Below are volume per atom and net spin moment per atom of 6 crystals of space group Pmm2 that contain oxygen. All values were calculated in the unnamed plane-wave code with rVV10.

\begin{tabular}{lrr}
\hline
crystal & volume per atom (Å³) & net moment per atom (μB) \\
\hline
TaFePb2O6 & 13.292 & 0.403 \\
CrAlCl2O2 & 15.600 & 0.500 \\
TiCrCl2O2 & 16.581 & 0.667 \\
MnAlCl2O2 & 15.767 & 0.667 \\
TiCrBr2O2 & 18.352 & 0.667 \\
Cr3InCl4O4 & 17.024 & 0.750 \\
\hline
\end{tabular}

On the whole, the net spin moment per atom is larger where the volume per atom is larger. Compared with Cr3InCl4O4, TiCrBr2O2 has the larger volume per atom (18.352 Å³ against 17.024 Å³), yet its net spin moment per atom of 0.667 μB is smaller than the 0.750 μB of Cr3InCl4O4.